## Crystals of space group Ccce: density and volume per atom

Calculated with PBE in VASP 6.6.1, the density and volume per atom of 9 crystals of space group Ccce are set out below. The column of mean atomic mass follows directly from each formula rather than from the calculations.

| crystal | density (g/cm³) | volume per atom (Å³) | mean atomic mass (u) |
|---|---|---|---|
| TmI4 | 5.0 | 44.54 | 135 |
| Mg4Se | 2.5 | 23.85 | 35 |
| Ge | 5.3 | 22.76 | 73 |
| AlAs4 | 5.4 | 19.93 | 65 |
| W2Mo | 13.5 | 18.99 | 155 |
| WSi4 | 6.6 | 14.85 | 59 |
| ZrH4 | 3.4 | 9.29 | 19 |
| B | 2.7 | 6.77 | 11 |
| C | 3.6 | 5.55 | 12 |

Where the volume per atom is larger, the mean atomic mass is generally higher too. Mg4Se is an exception: its volume per atom is larger than that of W2Mo (23.85 Å³ against 18.99 Å³), yet its mean atomic mass is lower (35 u against 155 u).